Single layers that contain oxygen: computed ionisation energy, electron affinity and band gap

The table below lists the ionisation energy, electron affinity and band gap of 7 single layers that contain oxygen, calculated with PBE in VASP.

\begin{tabular}{lrrr}
\hline
crystal & ionisation energy (eV) & electron affinity (eV) & band gap (eV) \\
\hline
WMoO4 & 6.54 & 5.448 & 1.09 \\
CaHgH4O4 & 4.36 & 2.515 & 1.84 \\
ZnPb2O3 & 4.11 & 2.182 & 1.93 \\
Hg2WO4 & 6.31 & 3.788 & 2.52 \\
CaCdH4O4 & 4.59 & 1.750 & 2.84 \\
CaZnH4O4 & 4.36 & 1.518 & 2.84 \\
AlHSO & 5.73 & 2.108 & 3.62 \\
\hline
\end{tabular}

Of all entries, WMoO4 has the largest electron affinity, at 5.448 eV, while CaZnH4O4 has the smallest electron affinity, at 1.518 eV. Band gap and electron affinity run roughly against each other: the crystals with a larger band gap mostly have a smaller electron affinity.

A counterexample is given by AlHSO and CaZnH4O4. Although AlHSO has the larger band gap (3.62 eV against 2.84 eV), a larger electron affinity is obtained for it (2.108 eV against 1.518 eV). When only the 4 crystals that contain hydrogen are considered, the mean electron affinity is 1.973 eV. The rest average 3.806 eV.